The table lists the Young's modulus, longitudinal speed of sound, Poisson's ratio and Debye temperature of 10 crystals that contain selenium, which we calculate with PBE in VASP 6.6.1.

```
crystal             Young's modulus (GPa)  longitudinal speed of sound (km/s)  Poisson's ratio  elastic Debye temperature (K)
AlGaSe3 (Cc)                        47.52                                3.55           0.2086                         238.78
Te5Se (P2)                          31.30                                2.49           0.2290                         150.32
Pb5Se4S (Immm)                      69.55                                3.30           0.2577                         201.66
Na4SeSO8 (F222)                     52.21                                4.84           0.2761                         371.27
Zn6Se5S (Cm)                        72.73                                4.42           0.2934                         279.07
Rb8SeS3 (Pm-3m)                     18.82                                2.94           0.2935                         152.76
BaSeS (Cc)                          32.75                                3.37           0.3315                         177.93
Hg4Te3Se (P3m1)                     33.25                                2.64           0.3428                         131.62
CdHg2Te2Se (P3m1)                   35.00                                2.83           0.3438                         142.12
ZnCdHg2SeS3 (Pmm2)                  48.78                                3.55           0.3450                         195.61
```

Of all entries, Na4SeSO8 has the highest longitudinal speed of sound, at 4.84 km/s, and Te5Se has the lowest, at 2.49 km/s. Crystals with a higher longitudinal speed of sound mostly have a higher Debye temperature as well. BaSeS and Pb5Se4S run against this tendency: BaSeS has the higher longitudinal speed of sound of the two (3.37 km/s against 3.30 km/s), yet its Debye temperature, 177.93 K, is lower than that of Pb5Se4S, 201.66 K. Splitting the table, we find a mean longitudinal speed of sound of 2.65 km/s for the 3 crystals that contain tellurium and of 3.71 km/s for all others.